The table lists the density, maximum zone-centre phonon frequency without LO shift and minimum optical phonon frequency of 9 crystals that contain lead, calculated with SevenNet-0 in SevenNet 0.13.0.

\begin{tabular}{lrrrr}
\hline
crystal & structure & density (g/cm³) & max. phonon at Γ, no LO shift (cm⁻¹) & min. optical phonon at Γ (cm⁻¹) \\
\hline
TiCrPb2O6 & P4/mmm & 8.25 & 448.97 & -135.63 \\
CdPb2F6 & I4/mmm & 7.33 & 387.29 & -83.18 \\
Co2Pb3 & P-4c2 & 12.01 & 159.67 & -59.99 \\
ScNbPb2O6 & Pmm2 & 7.31 & 749.17 & -43.40 \\
SrNb2PbO6 & P4/mmm & 6.98 & 597.25 & -28.26 \\
ZrTiPb2O6 & Amm2 & 7.51 & 679.32 & 23.29 \\
CaZr2PbO6 & Amm2 & 6.01 & 742.00 & 47.73 \\
BaPbO3 & R3m & 7.87 & 488.13 & 52.41 \\
Si7PbC8 & P3m1 & 4.57 & 843.72 & 57.96 \\
\hline
\end{tabular}

Co2Pb3 has the highest density in the table (12.01 g/cm³), and Si7PbC8 has the lowest (4.57 g/cm³). Where the maximum zone-centre phonon frequency without LO shift is higher, the density is mostly lower. BaPbO3 runs against this: its maximum zone-centre phonon frequency without LO shift is higher than that of CdPb2F6 (488.13 cm⁻¹ against 387.29 cm⁻¹), but its density is higher (7.87 g/cm³ against 7.33 g/cm³). Imaginary frequencies are listed as negative values. Any such value means the structure is not stable as given.